For 10 crystals of space group P1 that contain phosphorus we calculated the bulk modulus and Young's modulus with MACE-MPA-0+D3(BJ) in MACE, and the results are gathered in the table below.

| crystal | bulk modulus (GPa) | Young's modulus (GPa) |
|---|---|---|
| Al5InAs3P3 | 91.42 | 100.20 |
| Hg2GeSnAsP3 | 70.52 | 50.02 |
| P8Se11O | 18.36 | 23.68 |
| Al4Ga2Sb3AsP2 | 73.61 | 86.23 |
| Al3Ga2InAs2P4 | 88.31 | 104.18 |
| Al3Ga2InAs4P2 | 83.19 | 96.22 |
| Hg2GeSnAs3P | 50.34 | 37.41 |
| Be2SiGeAsP3 | 96.46 | 130.45 |
| P8TeSe11 | 19.94 | 26.33 |
| TiVP4O14 | 55.10 | 86.26 |

Crystals with a higher Young's modulus mostly have a higher bulk modulus as well, although the trend is not strict. One exception to this is Al3Ga2InAs2P4, which has a higher Young's modulus than Al5InAs3P3 (104.18 GPa against 100.20 GPa), yet its bulk modulus of 88.31 GPa is lower than the 91.42 GPa of Al5InAs3P3. Of all the crystals in the table, Be2SiGeAsP3 has the highest Young's modulus at 130.45 GPa, while P8Se11O has the lowest at 23.68 GPa.